Comparison of crystals of three elements by effective hole mass, effective electron mass and band gap

For 10 crystals of three elements, the table gives the effective hole mass, effective electron mass and band gap. These are calculated values, obtained with TASK in VASP. Be aware that the structures were not relaxed with the same method. The relaxation was done earlier with r2SCAN+D3(BJ). The mean atomic mass is not a calculated result. It follows directly from the chemical formula.

| crystal | hole mass (mₑ) | mean atomic mass (u) | electron mass (mₑ) | band gap (eV) |
|---|---|---|---|---|
| Ga2SeS (Cm) | 0.379 | 62.62 | 0.3 | 1.92 |
| ZnSiSe3 (R-3) | 0.400 | 66.08 | 0.5 | 1.90 |
| In2SeS (Cm) | 0.408 | 85.17 | 0.3 | 2.01 |
| Al2GaTe3 (C2/m) | 0.550 | 84.41 | 0.4 | 2.27 |
| AsTeI (P3m1) | 0.562 | 109.81 | 0.8 | 1.40 |
| ZrHfS4 (P-3m1) | 0.885 | 66.33 | 0.8 | 1.64 |
| Si3GeS8 (I-42m) | 0.924 | 34.45 | 0.6 | 2.06 |
| ZrMo2O8 (C2/m) | 2.472 | 37.37 | 1.0 | 3.78 |
| Si3GeO8 (I-42m) | 2.664 | 23.74 | 0.6 | 5.74 |
| H4C8N (P-1) | 3.266 | 8.78 | 2.4 | 1.75 |

- The largest effective hole mass in the table belongs to H4C8N, at 3.266 mₑ. At the other end, Ga2SeS has the smallest effective hole mass, at 0.379 mₑ.
- There is a general tendency for a larger effective electron mass to go with a larger effective hole mass. Do not expect it to hold for every pair.
- AsTeI runs against this trend. Its effective electron mass is larger than that of Si3GeS8 (0.8 mₑ against 0.6 mₑ), yet its effective hole mass is smaller (0.562 mₑ against 0.924 mₑ).
- Among these crystals, 3 contain selenium. Their mean effective hole mass is 0.396 mₑ, while the rest have a mean effective hole mass of 1.618 mₑ.